Substitution energy and maximum atomic spin moment in point defects in crystals that contain germanium

Here we look at 6 point defects in crystals that contain germanium. The table shows their substitution energy and maximum atomic spin moment. We calculated these values with LDA, using CP2K 2026.2.

\begin{tabular}{lrrrr}
\hline
crystal & crystal structure & defect & substitution energy (eV) & max. spin moment of an atom (μB) \\
\hline
Zr2SiGeO8 & P-4m2 & Sb-doped, cell of 24 atoms & 8.3 & 0.4 \\
Si3GeO8 & Immm & Sb-doped, cell of 48 atoms & 5.3 & 0.6 \\
Si2GeN4 & P2\_1/m & C-doped, cell of 28 atoms & 4.3 & 0.7 \\
GeO2 & Pbcn & N-doped, cell of 24 atoms & 4.1 & 0.8 \\
Si2GeO6 & C2 & Sb-doped, cell of 36 atoms & 3.7 & 0.5 \\
CdGeP2 & I-42d & Ti-doped, cell of 32 atoms & 0.0 & 1.5 \\
\hline
\end{tabular}

Which crystal has the largest maximum atomic spin moment? The answer is Ti-doped CdGeP2, with 1.5 μB. The smallest maximum atomic spin moment is found for Sb-doped Zr2SiGeO8, with 0.4 μB. A pattern appears when we sort by substitution energy. As the substitution energy becomes higher, the maximum atomic spin moment mostly becomes smaller. Some crystals may break the pattern. Take C-doped Si2GeN4 and Sb-doped Si2GeO6 as a counterexample. Their substitution energy values are 4.3 eV and 3.7 eV. Their maximum atomic spin moment values are 0.7 μB and 0.5 μB. So C-doped Si2GeN4 has the higher substitution energy, but its maximum atomic spin moment is larger.

The defects are neutral. Their energies refer to exchanging atoms with the pure elements.